The table lists the longitudinal speed of sound, elastic constant C33 and density of 8 crystals of space group R-3m, all calculated with r2SCAN in GPAW.

| crystal | longitudinal speed of sound (km/s) | C33 (GPa) | density (g/cm³) |
|---|---|---|---|
| Rh3Pb2Te2 | 3.54 | 110.4 | 10.5 |
| ScTlSe2 | 3.64 | 88.5 | 6.5 |
| LaTlSe2 | 3.20 | 55.4 | 6.4 |
| AlNi | 6.65 | 366.9 | 5.8 |
| LaTlS2 | 3.59 | 61.6 | 5.8 |
| Cs4SeS | 2.40 | 19.9 | 3.7 |
| GaIn3H12 | 4.69 | 69.7 | 2.8 |
| Al3GaH12 | 7.47 | 91.4 | 1.4 |

The highest longitudinal speed of sound in the table belongs to Al3GaH12 (7.47 km/s), the lowest to Cs4SeS (2.40 km/s). Crystals with a higher elastic constant C33 mostly have a higher longitudinal speed of sound as well. The tendency does not hold for Rh3Pb2Te2 and GaIn3H12. Of the two, Rh3Pb2Te2 has the higher elastic constant C33 (110.4 GPa against 69.7 GPa), while its longitudinal speed of sound is lower: 3.54 km/s against 4.69 km/s. The 3 crystals that contain selenium have a mean longitudinal speed of sound of 3.08 km/s, the others one of 5.19 km/s.